### Table of band gap and mean nearest-neighbour distance for crystals of space group R3 that contain oxygen

The following band gap and mean nearest-neighbour distance of 8 crystals of space group R3 that contain oxygen come from calculations I ran in SIESTA 5.4.2 with revPBE.

| crystal | band gap (eV) | mean nearest-neighbour distance (Å) |
|---|---|---|
| BaCo2SbAsO8 | 0.000 | 1.98 |
| AlGaIn2O6 | 1.749 | 2.00 |
| Ga3InO6 | 1.589 | 2.00 |
| AlGa2InO6 | 2.194 | 1.97 |
| Li2TaNbO6 | 3.408 | 1.95 |
| BaCo2AsPO8 | 0.000 | 1.82 |
| AlGa3O6 | 2.760 | 1.94 |
| Li2NbSbO6 | 2.204 | 2.00 |

The band gap and the mean nearest-neighbour distance do not follow each other in any clear way here.